The densities of states near the Fermi level of crystals of space group P3m1

We computed the densities of states near the Fermi level of 9 crystals of space group P3m1 at the WC level in FLEUR, and the table gathers the values. All structures were taken from an earlier relaxation with r2SCAN. We include the mean atomic mass for reference. It is obtained from the formula, not computed.

| crystal | DOS within 0.2 eV of the Fermi level (states/eV per atom) | mean atomic mass (u) |
|---|---|---|
| CuAuPdSn2 | 0.33 | 121 |
| HfTaC | 0.94 | 124 |
| In2CuAg | 0.36 | 100 |
| ZrTaC | 1.00 | 95 |
| GaBAsP | 0.08 | 47 |
| TiTaC | 0.98 | 80 |
| InHgPt | 0.39 | 170 |
| TaWCN | 0.39 | 98 |
| CuAg2Sn | 0.35 | 99 |

We find no clear relation between the density of states near the Fermi level and the mean atomic mass in this table. Of the crystals listed, 4 contain carbon. Their density of states near the Fermi level averages 0.83 states/eV per atom, against 0.30 states/eV per atom for the remaining ones.